### Table of shear modulus and volume per atom for crystals of space group Pmm2

The table lists the shear modulus and volume per atom of 14 crystals of space group Pmm2, calculated with MACE-MPA-0 in MACE 0.3.16. The mean atomic mass is not a result of the calculations. It follows directly from the chemical formula.

| crystal | shear modulus (GPa) | mean atomic mass (u) | volume per atom (Å³) |
|---|---|---|---|
| HfSi2Ge3Sn2O16 | 117.29 | 39.41 | 10.32 |
| NaAgGeO3 | 21.92 | 41.91 | 14.93 |
| NbVN2 | 127.00 | 42.97 | 9.96 |
| NaLiTa2O6 | 70.29 | 48.78 | 12.75 |
| SrZr2PbO6 | 50.76 | 57.33 | 15.06 |
| MnCoNiPd | 74.31 | 69.75 | 12.91 |
| Co6NiPt | 93.02 | 75.92 | 11.64 |
| RbLaSeO | 12.20 | 79.84 | 33.03 |
| SrHgPCl | 9.44 | 88.66 | 30.20 |
| FeNi2Ir | 113.17 | 91.36 | 12.21 |
| TaNbAsP | 111.41 | 94.94 | 16.52 |
| CdHgSeS | 13.11 | 106.01 | 28.64 |
| Ag3Pd3Sn2 | 24.19 | 110.04 | 17.79 |
| AlPt2Mo | 82.16 | 128.27 | 15.00 |

The highest shear modulus belongs to NbVN2, at 127.00 GPa. The lowest shear modulus belongs to SrHgPCl, at 9.44 GPa. As a tendency, a higher shear modulus goes with a smaller volume per atom. A few crystals may depart from it. Compare TaNbAsP with NaLiTa2O6: the shear modulus is higher for TaNbAsP (111.41 GPa) than for NaLiTa2O6 (70.29 GPa), while the volume per atom of TaNbAsP (16.52 Å³) is larger than that of NaLiTa2O6 (12.75 Å³). This is an exception to the tendency.